Table of films with (110) faces that contain iridium with surface energy, density of states near the Fermi level, mean nearest-neighbour distance and work function

The numbers below are calculated, not measured: surface energy, density of states near the Fermi level, mean nearest-neighbour distance and work function for 7 films with (110) faces that contain iridium, obtained with PBEsol in the unnamed plane-wave code.

<table>
<tr><th>crystal</th><th>crystal structure</th><th>film</th><th>surface energy (J/m²)</th><th>DOS within 0.2 eV of the Fermi level (states/eV per atom)</th><th>mean nearest-neighbour distance (Å)</th><th>work function (eV)</th></tr>
<tr><td>IrRuSi2(110)</td><td>P4/mmm</td><td>10.5 Å</td><td>0.839</td><td>0.33</td><td>2.456</td><td>4.857</td></tr>
<tr><td>LaIrP(110)</td><td>I4_1md</td><td>8.7 Å</td><td>1.230</td><td>0.53</td><td>2.527</td><td>3.519</td></tr>
<tr><td>IrRuSiGe(110)</td><td>P4mm</td><td>8.2 Å</td><td>1.435</td><td>0.56</td><td>2.499</td><td>4.977</td></tr>
<tr><td>PtIrSiGe(110)</td><td>Pmc2_1</td><td>9.3 Å</td><td>1.611</td><td>0.45</td><td>2.413</td><td>4.706</td></tr>
<tr><td>IrO2(110)</td><td>rutile</td><td>9.5 Å</td><td>1.720</td><td>0.67</td><td>1.950</td><td>5.956</td></tr>
<tr><td>AlIr(110)</td><td>CsCl type</td><td>16.9 Å</td><td>2.009</td><td>0.24</td><td>2.542</td><td>5.091</td></tr>
<tr><td>Al2CoIr(110)</td><td>Heusler</td><td>8.3 Å</td><td>2.251</td><td>0.62</td><td>2.480</td><td>5.022</td></tr>
</table>

The work function ranges from 3.519 eV for LaIrP(110) up to 5.956 eV for IrO2(110). Looking down the columns, crystals with a higher surface energy usually also show a larger work function. Al2CoIr(110) and IrO2(110) go against the trend. The surface energy is higher for Al2CoIr(110) (2.251 J/m² versus 1.720 J/m²), but the work function of Al2CoIr(110) (5.022 eV) is smaller than that of IrO2(110) (5.956 eV).